## Lattice parameter a and density for crystals of space group Pmmm that contain germanium

The table below lists the lattice parameter a and density of 10 crystals of space group Pmmm that contain germanium, calculated with LDA in SIESTA. For clarity, the mean atomic mass is derived from the formula and is not a calculated result.

```
crystal	a (Å)	mean atomic mass (u)	density (g/cm³)
Ta2SiGe	3.483	115.7	12.283
HfTi3Ge4	3.705	76.6	7.991
HfSiGe2O8	2.920	40.0	6.828
Zr2SiGe	3.796	70.8	6.580
Ge3SnTe4	4.228	105.9	6.523
SiGe2SnO8	2.940	35.0	6.008
Cd2Ge2TeS3	3.890	74.2	5.885
Ti2SiGe	3.605	49.1	5.601
ZrSiGe2O8	2.929	32.7	5.521
Si3GeO8	2.733	23.7	4.861
```

At the upper end of the lattice parameter a values is Ge3SnTe4 with 4.228 Å. At the lower end is Si3GeO8 with 2.733 Å. There is a general tendency for the lattice parameter a to be larger in crystals whose mean atomic mass is higher, with some departures. Compare Ta2SiGe with Zr2SiGe. The mean atomic mass is 115.7 u for Ta2SiGe and 70.8 u for Zr2SiGe, so it is higher for Ta2SiGe, yet the lattice parameter a of Ta2SiGe, 3.483 Å, is smaller than the 3.796 Å of Zr2SiGe. Averaged over the 4 crystals that contain oxygen, the lattice parameter a is 2.881 Å. For the rest of the table the mean is 3.784 Å.